The table lists the mean nearest-neighbour distance, work function, surface energy and density of states near the Fermi level of 8 films with (010) faces, calculated with PBEsol in GPAW 26.7.0.

| crystal | crystal structure | film | mean nearest-neighbour distance (Å) | work function (eV) | surface energy (J/m²) | DOS within 0.2 eV of the Fermi level (states/eV per atom) |
|---|---|---|---|---|---|---|
| TaMo(010) | Cmmm | 11.5 Å | 2.72 | 4.749 | 2.8 | 0.82 |
| WMo2(010) | Cmmm | 6.7 Å | 2.65 | 4.902 | 3.4 | 0.86 |
| Zr3Ru2MoSi3(010) | Amm2 | 5.9 Å | 2.54 | 3.998 | 2.7 | 0.89 |
| TaNbP2(010) | Pmm2 | 11.6 Å | 2.47 | 4.761 | 3.1 | 0.48 |
| TiNbSi4(010) | P2_1/m | 7.1 Å | 2.46 | 4.433 | 1.7 | 0.42 |
| SiGeP2(010) | Cm | 5.2 Å | 2.31 | 5.079 | 1.1 | 0.49 |
| CoNiSiGe(010) | Pmn2_1 | 15.8 Å | 2.29 | 4.785 | 2.4 | 0.65 |
| Ti3MoN2(010) | Imm2 | 8.3 Å | 2.01 | 3.646 | 2.1 | 0.87 |

Crystals with a larger mean nearest-neighbour distance mostly had a higher surface energy as well. Against this tendency, the surface energy of TiNbSi4(010) (1.7 J/m²) was lower than that of CoNiSiGe(010) (2.4 J/m²), even though its mean nearest-neighbour distance was larger (2.46 Å against 2.29 Å). A similar mean nearest-neighbour distance did not mean a similar surface energy: SiGeP2(010) and CoNiSiGe(010) had 2.31 Å and 2.29 Å, yet 1.1 J/m² and 2.4 J/m².